# Point defects in crystals that contain arsenic: change in volume per atom and distance to the site's neighbours

For 7 point defects in crystals that contain arsenic I calculated the change in volume per atom and distance to the site's neighbours with PET-OMat-S, using UPET, and collected the results below.

\begin{tabular}{lrrrr}
\hline
crystal & crystal structure & defect & change in volume (\%) & mean distance to neighbours (Å) \\
\hline
In4As3P & Pmm2 & 8.33\% Te & 1.89 & 2.93 \\
CdGeAs2 & Amm2 & 25\% In & 1.07 & 2.72 \\
Ga3In2Sb4As & Cm & 16.7\% Ge & -0.67 & 2.66 \\
Nb4AsP3 & C2 & 8.33\% Si & 0.36 & 2.62 \\
Ta3Nb3As2P4 & Cm & 11.1\% Hf & 0.66 & 2.61 \\
BaCd2As2 & P-3m1 & 8.33\% Al & -0.55 & 2.60 \\
GaBAs2 & P3m1 & 25\% Te & 9.15 & 2.34 \\
\hline
\end{tabular}

The largest change in volume per atom belongs to GaBAs2 with 25% Te (9.15 %), the smallest to Ga3In2Sb4As with 16.7% Ge (-0.67 %). I don't see any clear relation between distance to the site's neighbours and change in volume per atom in this table.